Results for crystals that contain sulfur: elastic constant C11, density, elastic constant C13 and Young's modulus

The following 11 crystals that contain sulfur are shown with elastic constant C11, density, elastic constant C13 and Young's modulus. The calculations used PBEsol and were run in the unnamed code.

```
crystal      structure  C11 (GPa)  density (g/cm³)  C13 (GPa)  Young's modulus (GPa)
ZnHg4S5          I-4m2      92.32            7.111      57.26                  49.74
Mg5ZnS6         P4/mmm     153.21            3.063      44.88                 133.09
GaTlCu2S4        I-42m      99.12            5.516      64.94                  75.81
Zn2BeSe2S         P3m1     117.37            4.662      43.03                  87.51
TiZnCu2S4        I-42m     107.88            4.170      76.58                  55.29
MgGeS3             R-3     135.69            3.408      44.49                  88.20
Zn2Cd3Te3S2        R3m      72.29            5.472      34.22                  45.28
ZnHgS2            P3m1      91.91            6.195      48.18                  60.42
Zn2TeS            P3m1      96.77            5.146      34.82                  70.19
Mg2Zn3SeS4         R3m     102.56            3.548      42.84                  65.64
Cd3Hg2SeS4       I-4m2      86.93            6.130      52.96                  44.64
```

The density and the elastic constant C11 tend to run opposite. A higher density usually comes with a lower elastic constant C11. An exception is ZnHg4S5. It has a higher density than Zn2Cd3Te3S2 (7.111 g/cm³ and 5.472 g/cm³), yet a higher elastic constant C11 (92.32 GPa and 72.29 GPa). The table can be split by whether the crystals contain magnesium. The 3 that do have a mean density of 3.340 g/cm³. The others have a mean of 5.550 g/cm³.